## Calculated densities of crystals that contain mercury

The table lists the densities of 10 crystals that contain mercury, calculated with PBEsol in GPAW. The mean atomic mass follows directly from the formula.

```
crystal       structure  mean atomic mass (u)  density (g/cm³)
Ag2HgGe           F-43m                 122.2             11.0
MgZn2Hg         Heusler                  88.9              8.4
V12CdHgGe2         Fm-3                  66.8              8.0
SrCa2Hg3          P-3m1                 128.3              7.8
HgPbSeS            P3m1                 129.7              6.8
CdCu4HgSi2O8         Pm                  47.0              6.6
K2Hg2BiSb         P-6m2                 135.0              6.4
Cd4HgTe5            I-4                 128.8              6.3
ZnCd2HgS4          P3m1                  77.4              5.5
Zn7HgTe2S6         P3m1                  69.1              5.2
```

The density ranges from 5.2 g/cm³ for Zn7HgTe2S6 to 11.0 g/cm³ for Ag2HgGe. These data show no clear trend of mean atomic mass with density. The 3 crystals that contain sulfur have a mean density of 5.8 g/cm³, the others one of 7.8 g/cm³.